### Elastic constant C12, elastic constant C33 and Poisson's ratio of crystals of space group P3m1

This table records the elastic constant C12, elastic constant C33 and Poisson's ratio obtained for 12 crystals of space group P3m1. All values were calculated with PET-OMat-S in UPET 0.3.1.

\begin{tabular}{lrrr}
\hline
crystal & C12 (GPa) & C33 (GPa) & Poisson's ratio \\
\hline
MgCdHgS3 & 41.21 & 84.6 & 0.35 \\
Mg3HgS4 & 45.30 & 80.4 & 0.35 \\
Hg2TeSe & 29.62 & 62.9 & 0.34 \\
NaBiTe2 & 24.23 & 17.9 & 0.39 \\
Al3CoCu & 79.16 & 259.9 & 0.24 \\
AlCuRh & 100.48 & 289.4 & 0.32 \\
MgHg5Te3Se3 & 30.44 & 59.9 & 0.34 \\
TaNbCr2C2 & 130.49 & 394.0 & 0.31 \\
Hg6Se5S & 34.24 & 70.3 & 0.34 \\
InCuAgPd & 72.20 & 163.5 & 0.38 \\
Fe3CoNi2 & 4.57 & 235.2 & -0.01 \\
CoNiRu2 & 154.41 & 411.1 & 0.28 \\
\hline
\end{tabular}

Of all entries, the Poisson's ratio of NaBiTe2 was highest (0.39), and that of Fe3CoNi2 was lowest (-0.01). Crystals with a higher Poisson's ratio mostly had a lower elastic constant C33. One exception was InCuAgPd: its Poisson's ratio was higher than that of Hg2TeSe (0.38 against 0.34), yet its elastic constant C33 was higher (163.5 GPa against 62.9 GPa). The mean Poisson's ratio was 0.17 for the 3 crystals that contain cobalt, and 0.35 for the rest.